The volume per atom, transverse speed of sound and elastic constant C12 of crystals that contain oxygen

The table below lists the volume per atom, transverse speed of sound and elastic constant C12 of 15 crystals that contain oxygen, all of which were calculated with PET-MAD-S 1.6 in UPET.

```
crystal,structure,volume per atom (Å³),transverse speed of sound (km/s),C12 (GPa)
Au2O,Pn-3m,17.645,0.19,106.5
CoPtSeO,R3m,13.632,2.47,122.8
ZnO,P4_2/mnm,12.307,2.51,107.4
CaIn2O4,spinel,14.236,2.74,119.1
LaO,rock salt,17.069,2.89,53.2
CuScO2,R-3m,12.704,3.35,67.2
CuScO2,P6_3/mmc,12.704,3.37,67.9
SrHfO3,cubic perovskite,13.941,3.77,69.2
Sr2VInO6,P4/mmm,12.814,3.91,93.2
ReWO6,P4/mmm,13.409,4.18,57.7
ZrO2,fluorite,10.944,4.62,83.7
MgGeO3,R-3,9.712,4.63,139.2
MoTeO6,P4/mmm,13.597,5.14,16.6
CaTiO3,cubic perovskite,11.418,5.36,101.3
MgO,rock salt,9.276,6.16,88.6
```

Crystals with a larger volume per atom tend to have a lower transverse speed of sound, although this is a general tendency and not a strict rule. One exception can be seen when comparing SrHfO3 with ZnO. Although SrHfO3 has the larger volume per atom (13.941 Å³ against 12.307 Å³), its transverse speed of sound of 3.77 km/s is higher than that of ZnO, which is 2.51 km/s.